Worked example with films with (111) faces: surface energy and mean nearest-neighbour distance

In this example, UPET 0.3.1 and PET-MAD-S 1.6 were used to calculate the surface energy and mean nearest-neighbour distance for 19 films with (111) faces, and the results are collected in the table below.

| crystal | crystal structure | film | surface energy (J/m²) | mean nearest-neighbour distance (Å) |
|---|---|---|---|---|
| LuGa3(111) | Cu3Au type | 9.6 Å | 1.11 | 2.8635 |
| LiAl3(111) | Cu3Au type | 16.3 Å | 0.84 | 2.8069 |
| Rb2SbBr6(111) | Fm-3m | 12.3 Å | 0.09 | 2.8992 |
| Al2Ru(111) | antifluorite | 13.3 Å | 1.15 | 2.4524 |
| Mo(111) | bcc | 7.2 Å | 3.36 | 2.5634 |
| ZnAl3(111) | Cu3Au type | 7.0 Å | 0.88 | 2.8114 |
| ZnAg3(111) | Cu3Au type | 11.5 Å | 0.89 | 2.8322 |
| BaF2(111) | fluorite | 18.0 Å | 0.37 | 2.6576 |
| Zr3Al(111) | Cu3Au type | 5.0 Å | 1.72 | 2.9210 |
| Ac3La(111) | Cu3Au type | 9.4 Å | 0.62 | 3.8290 |
| Mg3Sc(111) | Cu3Au type | 5.2 Å | 0.87 | 2.9875 |
| CaF2(111) | fluorite | 15.9 Å | 0.50 | 2.3449 |
| LiCd(111) | Fd-3m | 3.9 Å | 0.56 | 2.7304 |
| FeIr3(111) | Cu3Au type | 8.7 Å | 2.62 | 2.5345 |
| Ga2Au(111) | antifluorite | 7.0 Å | 0.77 | 2.6094 |
| Ag2O(111) | Pn-3m | 11.1 Å | 0.66 | 2.0575 |
| Cu(111) | fcc | 12.3 Å | 1.59 | 2.5115 |
| K2PtBr6(111) | Fm-3m | 11.5 Å | 0.08 | 2.7182 |
| Sc(111) | fcc | 5.4 Å | 1.29 | 3.0492 |

It is worth checking whether mean nearest-neighbour distance and surface energy are related. For these crystals, no clear link can be seen.